I ran RPBE calculations in SIESTA 5.4.2 for 7 crystals that contain titanium and collected their density and formation energy in the table below.

| crystal | density (g/cm³) | formation energy (eV/atom) |
|---|---|---|
| TiTaAl9Mo (Fmm2) | 4.986 | −0.35 |
| TiTaNbAl9 (Fmm2) | 4.853 | −0.38 |
| Ti3VSi8 (Pmm2) | 4.051 | −0.45 |
| TiC (rock salt) | 4.789 | −0.90 |
| Ti7C2N5 (C2/m) | 5.106 | −1.55 |
| HfTi4N5 (Immm) | 7.075 | −1.74 |
| ZrTiPb2O6 (P4mm) | 7.180 | −2.42 |

The formation energy ranges from −2.42 eV/atom for ZrTiPb2O6 to −0.35 eV/atom for TiTaAl9Mo. Sorting by formation energy roughly reverses the order by density, since higher formation energies tend to come with lower densities. TiTaAl9Mo and Ti3VSi8 go against this. TiTaAl9Mo has the higher formation energy of the two, −0.35 eV/atom compared with −0.45 eV/atom, but its density, 4.986 g/cm³, is higher than the 4.051 g/cm³ of Ti3VSi8.